## Calculated band gaps of crystals of two elements

For 10 crystals of two elements we have calculated the band gaps with G0W0@PBE, using VASP, and the results are collected in the following table. All crystal structures were first relaxed with a different method, namely rev-vdW-DF2, and then used in these calculations. The mean atomic mass needs no calculation of this kind, since the formula determines it.

| crystal | band gap (eV) | mean atomic mass (u) |
|---|---|---|
| LiI (I4/mmm) | 5.84 | 66.92 |
| BN (Fmm2) | 4.99 | 12.41 |
| BaO (P4/nmm) | 4.56 | 76.66 |
| SiC (wurtzite) | 3.15 | 20.05 |
| SiSe2 (Ibam) | 2.86 | 62.01 |
| PbO (P4/nmm) | 1.83 | 111.60 |
| ZnO (wurtzite) | 1.76 | 40.69 |
| GaN (Fmm2) | 1.72 | 41.87 |
| ZnO (zinc blende) | 1.72 | 40.69 |
| PbSe (rock salt) | 0.71 | 143.09 |

Of all the crystals in the table, LiI has the largest band gap, 5.84 eV, and PbSe the smallest, 0.71 eV. For the crystals at hand, the mean atomic mass does not follow the band gap in any recognisable way.